### Effective hole mass and minimum direct gap for a set of crystals that contain phosphorus

For 10 crystals that contain phosphorus I calculated the effective hole mass and minimum direct gap with PBEsol+D3, running the calculations in SIESTA 5.4.2. The table lists the results. The geometries were relaxed with PBEsol in a separate step before I ran these calculations. The mean atomic mass is not a result of the calculations. It follows directly from each formula.

\begin{tabular}{lrrr}
\hline
crystal & mean atomic mass (u) & hole mass (mₑ) & minimum direct gap (eV) \\
\hline
LiPN2 (I-42d) & 16.48 & 1.2 & 4.50 \\
Al5As3P2 (R3m) & 42.16 & 0.3 & 2.11 \\
B3SbAsP (Imm2) & 43.35 & 0.2 & 0.51 \\
Al3Ga2InP6 (Cm) & 43.42 & 0.3 & 1.61 \\
Al2GaAsP2 (Cm) & 43.43 & 0.3 & 1.60 \\
Al5As4P (Cm) & 46.56 & 0.3 & 1.86 \\
Al3SbAsP (Imm2) & 51.43 & 0.2 & 1.14 \\
Ga5InP6 (R3) & 54.11 & 0.2 & 1.23 \\
AgP2 (P2\_1/c) & 56.61 & 0.3 & 0.72 \\
Al3In3As2P4 (Cm) & 58.26 & 0.3 & 1.45 \\
\hline
\end{tabular}

I find the largest minimum direct gap for LiPN2 (4.50 eV) and the smallest minimum direct gap for B3SbAsP (0.51 eV). On the whole, a larger minimum direct gap goes with a larger effective hole mass in this table. Compare Ga5InP6 with AgP2. With 1.23 eV against 0.72 eV, Ga5InP6 has a larger minimum direct gap, yet its effective hole mass of 0.2 mₑ is smaller than the 0.3 mₑ of AgP2.